## Distance to the site's neighbours, maximum gap near the Fermi level and change in volume per atom for point defects in crystals that contain tin

The data set covers 8 point defects in crystals that contain tin. For each crystal it gives distance to the site's neighbours, maximum gap near the Fermi level and change in volume per atom, calculated with r2SCAN using VASP 6.6.1.

| crystal | crystal structure | defect | mean distance to neighbours (Å) | max. gap near the Fermi level (eV) | change in volume (%) |
|---|---|---|---|---|---|
| MgSnB2O6 | R-3 | 25% Si | 1.57 | 2.577 | 7.6 |
| Si7SnC8 | Cm | B-doped, cell of 32 atoms | 1.97 | 1.957 | 1.4 |
| ZrSn3O8 | Immm | Ti-doped, cell of 24 atoms | 2.00 | 2.534 | −1.7 |
| TiSnS4 | I-4 | Ga-doped, cell of 30 atoms | 2.28 | 1.358 | −1.5 |
| Si11Sn | Cm | 4.55% Ga | 2.40 | 0.416 | 0.4 |
| Zn2Sn3O8 | P6_3mc | P-doped, cell of 26 atoms | 2.51 | 0.325 | 2.9 |
| ZrPdSn | half-Heusler | P-doped, cell of 24 atoms | 2.65 | 0.585 | −1.8 |
| ZrHfSn2S8 | C2/m | Se-doped, cell of 24 atoms | 2.71 | 0.597 | 0.8 |

Where the distance to the site's neighbours is larger, the maximum gap near the Fermi level is usually smaller. Se-doped ZrHfSn2S8 and Si11Sn with 4.55% Ga run against this tendency. The distance to the site's neighbours of Se-doped ZrHfSn2S8 is larger, at 2.71 Å against 2.40 Å. Yet its maximum gap near the Fermi level is larger, at 0.597 eV against 0.416 eV. The 3 crystals that contain oxygen have a mean distance to the site's neighbours of 2.03 Å. The others have a mean of 2.40 Å.